Table of surface energy, electron affinity, band gap and ionisation energy for films with (001) faces

The table lists the surface energy, electron affinity, band gap and ionisation energy of 17 films with (001) faces, calculated with PBEsol in GPAW 26.7.0.

```
crystal        crystal structure    film  surface energy (J/m²)  electron affinity (eV)  band gap (eV)  ionisation energy (eV)
GeSnO4(001)               P2_1/c   4.9 Å                   1.36                   6.314            1.1                     7.4
ZnP2(001)               P4_12_12   9.2 Å                   0.62                   3.703            1.4                     5.1
TiGeO4(001)               P2_1/c   4.9 Å                   1.09                   4.723            2.4                     7.1
NaH(001)               rock salt  11.9 Å                   0.23                   0.859            3.3                     4.1
PbGeO3(001)                 C2/m   6.7 Å                   0.34                   3.976            1.9                     5.9
NaF(001)               rock salt  11.6 Å                   0.29                   1.034            5.8                     6.8
HfPbO3(001)                 Pnma   8.7 Å                   1.21                   3.499            1.9                     5.4
CsReN2F2(001)               C2/c   9.2 Å                   0.13                   3.620            1.6                     5.2
ScInN2(001)             I4_1/amd   9.1 Å                   1.11                   3.618            0.2                     3.9
TiMoN2O2(001)               C2/m   6.3 Å                   0.75                   5.027            1.3                     6.4
AlN(001)               rock salt  12.2 Å                   1.55                   1.431            3.4                     4.8
K4NaCl5(001)                I4/m   6.1 Å                   0.12                   1.296            5.0                     6.3
TiO2(001)               P4_2/mnm   8.8 Å                   1.30                   3.992            2.4                     6.4
MnWO4(001)                  P2/c  10.0 Å                   1.07                   4.452            0.8                     5.2
CaSe(001)              rock salt  14.7 Å                   0.43                   2.749            2.0                     4.8
SrS(001)               rock salt  17.9 Å                   0.44                   2.260            2.3                     4.6
InS(001)                    Pnnm   3.9 Å                   0.19                   4.154            1.4                     5.6
```

The electron affinity ranges from 0.859 eV for NaH(001) to 6.314 eV for GeSnO4(001). The electron affinity and the band gap mostly move in opposite directions: crystals with a larger electron affinity usually show a smaller band gap. TiGeO4(001) and ScInN2(001) depart from this pattern. The electron affinity is larger for TiGeO4(001) (4.723 eV) than for ScInN2(001) (3.618 eV), yet the band gap of TiGeO4(001), at 2.4 eV, is larger than the 0.2 eV found for ScInN2(001). Taking the 3 crystals that contain sodium as a group, their mean electron affinity is 1.063 eV, against 3.823 eV for all others.